Comparison of crystals that contain aluminium by elastic constant C44, bulk modulus and effective hole mass

The table lists the elastic constant C44, bulk modulus and effective hole mass of 15 crystals that contain aluminium, calculated with PBEsol in VASP.

```
crystal     structure  C44 (GPa)  bulk modulus (GPa)  hole mass (mₑ)
YScAl2O6        P-3m1        133              194.91            1.14
Y2ScAlO6          R-3         61              155.28            0.97
AlInB2N4         P3m1         84              215.73            0.85
Al2GaN3          P3m1         98              197.73            0.71
Al2CdS4        spinel         54               87.32            0.65
Al3CuAs2S2      P-4m2         46               79.97            0.43
AlGaAg2S4       I-42m         28               73.77            0.41
AlGa3In2N6       P31m         74              170.96            0.38
Al4GaInP6        P3m1         38               82.58            0.37
Al2Ga2InP5      I-4m2         58               81.57            0.27
Al2HgTe4          I-4         25               30.40            0.24
BeAl2SiAs4      I-42m         59               75.97            0.23
AlGaB2As4       P-42m         76               95.89            0.20
AlGa4As5          I-4         54               70.01            0.10
GaAlSb2         P-4m2         38               53.14            0.09
```

Crystals with a higher bulk modulus tend to have a higher elastic constant C44 as well. Compared with BeAl2SiAs4, Al4GaInP6 has a higher bulk modulus (82.58 GPa against 75.97 GPa) but a lower elastic constant C44 (38 GPa against 59 GPa), contrary to the trend.